Defect formation energy, maximum shift of a host atom and outward shift of the neighbours for a set of magnesium vacancies

The following 8 magnesium vacancies are listed with their defect formation energy, maximum shift of a host atom and outward shift of the neighbours, as calculated with PET-OMat-S in the program UPET 0.3.1.

| crystal | crystal structure | defect | defect formation energy (eV) | max. shift of a host atom (Å) | mean outward shift of neighbours (Å) |
|---|---|---|---|---|---|
| LiMgH3 | R3c | Mg vacancy, cell of 69 atoms | 4.06 | 0.47 | 0.14 |
| CaMg14Mn | Amm2 | Mg vacancy (site 6 of 7), cell of 31 atoms | 0.68 | 0.32 | −0.02 |
| Mg2Cd4Se3S3 | P-3m1 | Mg vacancy, cell of 35 atoms | 3.72 | 0.24 | 0.17 |
| Mg4SiSnO8 | F-43m | Mg vacancy, cell of 27 atoms | 8.29 | 0.20 | 0.13 |
| Mg2Zn4Te3S3 | P3m1 | Mg vacancy (site 2 of 2), cell of 35 atoms | 3.98 | 0.19 | 0.06 |
| Mg3AlPt2 | Fd-3m | Mg vacancy, cell of 23 atoms | 1.81 | 0.09 | −0.03 |
| CaMg2 | P6_3/mmc | Mg vacancy (12-fold site), cell of 35 atoms | 0.83 | 0.08 | −0.02 |
| Mg | hcp | Mg vacancy, cell of 35 atoms | 0.85 | 0.04 | −0.02 |

The largest outward shift of the neighbours in the table belongs to the Mg vacancy in Mg2Cd4Se3S3 (0.17 Å), the smallest to the Mg vacancy in Mg3AlPt2 (−0.03 Å). Crystals with a higher defect formation energy tend to have a larger outward shift of the neighbours as well. One counterexample is the Mg vacancy in Mg4SiSnO8, whose defect formation energy of 8.29 eV is higher than that of the Mg vacancy in Mg2Cd4Se3S3 (3.72 eV), although its outward shift of the neighbours, 0.13 Å, is smaller than the 0.17 Å of the Mg vacancy in Mg2Cd4Se3S3.

The energies assume neutral defects and take the pure elements as the source and sink of the exchanged atoms.